Below are 20 crystals of three elements. Their transverse speed of sound, Poisson's ratio, Young's modulus and elastic constant C44 were calculated with PET-MAD-S 1.6+D3(BJ). The program was UPET.

| crystal | structure | transverse speed of sound (km/s) | Poisson's ratio | Young's modulus (GPa) | C44 (GPa) |
|---|---|---|---|---|---|
| CsKF2 | P4/mmm | 1.4 | 0.37 | 21.1 | 2 |
| YAgSe2 | P3m1 | 1.5 | 0.39 | 36.4 | 5 |
| KHgSb | P6_3/mmc | 1.7 | 0.22 | 43.6 | 13 |
| MgHgS2 | P-4m2 | 1.8 | 0.38 | 43.9 | 24 |
| Ba3WO6 | R-3 | 2.0 | 0.38 | 70.2 | 20 |
| GaInSb2 | P3m1 | 2.1 | 0.27 | 62.8 | 20 |
| InAlSb2 | P-4m2 | 2.1 | 0.30 | 58.0 | 30 |
| ZrPtGe | half-Heusler | 2.3 | 0.34 | 146.6 | 68 |
| Zn2TeS | P3m1 | 2.3 | 0.30 | 72.7 | 23 |
| Al4GaSb5 | R3m | 2.4 | 0.28 | 68.4 | 24 |
| PbTiO3 | P4mm | 2.5 | 0.25 | 123.0 | 57 |
| AlGa4As5 | R3m | 2.9 | 0.25 | 102.0 | 36 |
| AlInS3 | R32 | 3.2 | 0.31 | 106.9 | 37 |
| AgSbO3 | Fd-3m | 3.2 | 0.29 | 180.4 | 78 |
| Hf3Si3N8 | R-3m | 3.3 | 0.34 | 233.3 | 79 |
| ZrSiSe | P4/nmm | 3.3 | 0.21 | 160.2 | 88 |
| SrHfO3 | cubic perovskite | 3.8 | 0.24 | 267.7 | 86 |
| KCoO2 | R-3m | 4.2 | 0.25 | 222.3 | 72 |
| AlGa4N5 | R3m | 4.5 | 0.25 | 289.6 | 99 |
| SnSiO4 | P-42_1m | 4.8 | 0.26 | 352.0 | 138 |

The elastic constant C44 ranges from 2 GPa for CsKF2 to 138 GPa for SnSiO4. Crystals with a higher Young's modulus mostly have a higher elastic constant C44 as well. The tendency does not hold for Ba3WO6 and MgHgS2. The Young's modulus of Ba3WO6 is 70.2 GPa, that of MgHgS2 is 43.9 GPa. The elastic constant C44 of Ba3WO6 is 20 GPa, that of MgHgS2 is 24 GPa, so it is lower for Ba3WO6.